The table below covers 12 crystals that contain oxygen. The volume per atom and minimum direct gap in it were calculated with PBEsol, using SIESTA 5.4.2. You get the mean atomic mass straight from the formula, so it isn't a calculated result.

```
crystal     structure  volume per atom (Å³)  mean atomic mass (u)  minimum direct gap (eV)
LaAlO3           P3m1                  12.9                 42.78                    2.502
BaSn2PbO6        Pmm2                  14.3                 67.79                    1.188
Hf3SiO8          Pmmm                  10.0                 57.63                    1.463
TiO2           P3_121                  19.6                 26.62                    3.506
HfTiO4         P2_1/m                  18.3                 48.39                    3.601
MgTi2O5          Cmcm                  11.4                 25.00                    2.865
ZrGe3Sn2O9       Cmmm                  13.7                 46.03                    1.453
LaLuAl2O6        Imm2                  10.5                 46.38                    4.327
ZnGa2O4        spinel                  10.5                 38.40                    2.685
LiNbO3           Amm2                  12.3                 29.57                    3.104
BaTiO3             Pm                  12.8                 46.64                    2.391
BaZr2SnO6      P4/mmm                  14.4                 53.45                    3.063
```

For volume per atom and minimum direct gap, there's no clear pattern across the table. Averaged over the 4 crystals that contain titanium, the volume per atom is 15.5 Å³, while the others come to 12.3 Å³. If you look at BaSn2PbO6 and BaZr2SnO6, the volume per atom is close, 14.3 Å³ versus 14.4 Å³, but the minimum direct gap is 1.188 eV versus 3.063 eV, which is a clear difference. Among these crystals, TiO2 has the largest volume per atom, 19.6 Å³, while Hf3SiO8 has the smallest, 10.0 Å³.